Values of mean nearest-neighbour distance and density in a set of crystals that contain antimony

We calculated the mean nearest-neighbour distance and density of 8 crystals that contain antimony with MS1, using VASP 6.6.1, and list them in the following table. The listed mean atomic mass derives from composition alone, not from the calculations.

| crystal | mean nearest-neighbour distance (Å) | mean atomic mass (u) | density (g/cm³) |
|---|---|---|---|
| Be2SiSnSb4 (I-4) | 2.5168 | 81.48 | 5.122 |
| In6SbAs3P2 (P3m1) | 2.6305 | 91.45 | 5.259 |
| Ga3SbAs2 (I-4m2) | 2.5098 | 80.13 | 5.324 |
| Be2SiSnSb2As2 (P1) | 2.3739 | 69.77 | 4.959 |
| Al6SbAs3P2 (P3m1) | 2.4460 | 47.53 | 3.381 |
| BaCuSb (P6_3/mmc) | 2.9501 | 107.55 | 6.144 |
| Ga6SbAs3P2 (P3m1) | 2.4334 | 68.90 | 4.955 |
| BiSbSeO2 (Cmmm) | 2.4433 | 88.34 | 8.214 |

The mean nearest-neighbour distance is usually larger where the mean atomic mass is higher. The trend does not hold for Be2SiSnSb2As2 and Al6SbAs3P2, among others: Be2SiSnSb2As2 has the higher mean atomic mass of the two (69.77 u against 47.53 u) but a smaller mean nearest-neighbour distance (2.3739 Å against 2.4460 Å).

No monotonic trend in mean nearest-neighbour distance appears down the group: Al6SbAs3P2 2.4460 Å, Ga6SbAs3P2 2.4334 Å, In6SbAs3P2 2.6305 Å. Values of mean nearest-neighbour distance range from 2.3739 Å for Be2SiSnSb2As2 to 2.9501 Å for BaCuSb.